**Mean nearest-neighbour distance and formation energy for a set of crystals that contain gallium**

Below you will find 15 crystals that contain gallium, together with their mean nearest-neighbour distance and formation energy. These numbers were calculated using Quantum ESPRESSO 7.5 and PBEsol.

```
crystal,mean nearest-neighbour distance (Å),formation energy (eV/atom)
ScGaCu2O4 (Imm2),1.88,-1.87
ScAl6GaN8 (F-43m),1.91,-1.35
ScGaN2 (Imma),2.15,-1.08
Al2Ga3InN6 (P31m),1.93,-0.82
AlGa3Ir4 (Im-3m),2.61,-0.53
HfTi5Ga4 (P4/m),2.59,-0.45
AlGa2As2P (C2),2.40,-0.38
AlGa2In3P6 (P3m1),2.43,-0.29
Ga3SbN2 (P3m1),2.08,-0.28
Ga4InSbP4 (R3m),2.40,-0.25
Ga3SbP2 (I-4m2),2.42,-0.25
GaIn3SbP3 (Pm),2.50,-0.15
Ga2In4Sb3As3 (P3m1),2.63,-0.11
AlGaIn2Sb4 (R3m),2.70,-0.08
GaInSb2 (Pmn2_1),2.69,-0.07
```

- The mean nearest-neighbour distance ranges from 1.88 Å for ScGaCu2O4 up to 2.70 Å for AlGaIn2Sb4.
- There is a tendency here: the higher the formation energy, the larger the mean nearest-neighbour distance. It does not hold for every pair.
- Compare Ga4InSbP4 with AlGa3Ir4. Although Ga4InSbP4 has the higher formation energy of the two (−0.25 eV/atom and −0.53 eV/atom), its mean nearest-neighbour distance of 2.40 Å is smaller than the 2.61 Å of AlGa3Ir4.
- Ga3SbN2 and HfTi5Ga4 form another exception: Ga3SbN2 has the higher formation energy (−0.28 eV/atom against −0.45 eV/atom), yet its mean nearest-neighbour distance of 2.08 Å is smaller than that of HfTi5Ga4, which is 2.59 Å.